**Crystals of space group Amm2, calculated minimum optical phonon frequency, density, mean nearest-neighbour distance and maximum zone-centre phonon frequency without LO shift**

We ran PET-OMat-S calculations in UPET 0.3.1 for 11 crystals of space group Amm2 and report their minimum optical phonon frequency, density, mean nearest-neighbour distance and maximum zone-centre phonon frequency without LO shift in the following table.

| crystal | min. optical phonon at Γ (cm⁻¹) | density (g/cm³) | mean nearest-neighbour distance (Å) | max. phonon at Γ, no LO shift (cm⁻¹) |
|---|---|---|---|---|
| Ba2VSbO6 | -119.86 | 3.6 | 1.9775 | 811.90 |
| Ga4PN3 | 99.81 | 5.3 | 2.0344 | 572.46 |
| TiCrH | 223.83 | 5.6 | 1.8420 | 1711.03 |
| Si2Ge3Pb2C | 15.45 | 6.1 | 2.2682 | 883.55 |
| TaCuS3 | 57.28 | 6.2 | 2.3728 | 385.91 |
| Fe5CoB6 | 161.52 | 7.0 | 1.9710 | 762.26 |
| Zr3Ru2WSi3 | 125.87 | 8.4 | 2.5910 | 395.17 |
| CuAg3Pd2Sn2 | 46.01 | 9.9 | 2.8494 | 168.86 |
| NiAgPdSn | 20.02 | 10.0 | 2.6817 | 205.36 |
| Co4NiPd3 | 84.19 | 10.0 | 2.5279 | 251.64 |
| IrRu5WMo | 98.90 | 14.2 | 2.6898 | 228.95 |

The density ranges from 3.6 g/cm³ for Ba2VSbO6 to 14.2 g/cm³ for IrRu5WMo. In most cases, the crystal with the higher density has the lower maximum zone-centre phonon frequency without LO shift.

Compare TiCrH and Ba2VSbO6: TiCrH has a higher density, 5.6 g/cm³ against 3.6 g/cm³, and still its maximum zone-centre phonon frequency without LO shift of 1711.03 cm⁻¹ is higher than the 811.90 cm⁻¹ of Ba2VSbO6. The tendency also fails for Si2Ge3Pb2C and Ga4PN3. Although the density of Si2Ge3Pb2C (6.1 g/cm³) is higher than that of Ga4PN3 (5.3 g/cm³), the maximum zone-centre phonon frequency without LO shift of Si2Ge3Pb2C (883.55 cm⁻¹) is higher than that of Ga4PN3 (572.46 cm⁻¹).

Newcomers sometimes read a negative entry in the phonon frequency table as an error. It is not. A negative value stands for an imaginary frequency, and that tells us the structure is not stable as given.